Volume per atom and density for a set of crystals that contain lithium

The volume per atom and density of 14 crystals that contain lithium were computed with GPAW, using PW91, and are shown in the following table. Unlike the other columns, the mean atomic mass is taken from the formula, not from the calculations.

```
crystal           structure  mean atomic mass (u)  volume per atom (Å³)  density (g/cm³)
LiTaO3                  R3c                    47                  10.9            7.206
LiZn2Ni             Heusler                    49                  12.7            6.422
Li2ZrWO6                 R3                    38                  11.0            5.790
LiInO                P4/mmm                    46                  13.9            5.497
BaLiF3     cubic perovskite                    40                  13.2            5.065
LiSbSe2              P2_1/m                    72                  24.6            4.835
LiNiIO6                P312                    32                  11.6            4.575
LiNbO3                  R3c                    30                  10.9            4.521
LiAsSe2                  Cc                    60                  22.4            4.442
LiAs                 P4/mmm                    41                  16.4            4.141
Li2AsPSe4                P1                    54                  22.2            4.070
LiPSe2                   Cc                    49                  21.9            3.719
Li3In                I4/mmm                    34                  18.6            3.030
LiBC               P6_3/mmc                    10                   7.7            2.133
```

On the whole, a larger volume per atom goes together with a higher mean atomic mass in this table. The tendency does not hold for Li3In and LiTaO3. With 18.6 Å³ against 10.9 Å³, Li3In has the larger volume per atom, but with 34 u against 47 u, its mean atomic mass is lower. LiAs and LiZn2Ni form a further exception. Of the two, LiAs has the larger volume per atom, 16.4 Å³ versus 12.7 Å³ for LiZn2Ni. Its mean atomic mass, however, is lower: 41 u for LiAs and 49 u for LiZn2Ni. The largest volume per atom in the table belongs to LiSbSe2, at 24.6 Å³. The smallest belongs to LiBC, at 7.7 Å³.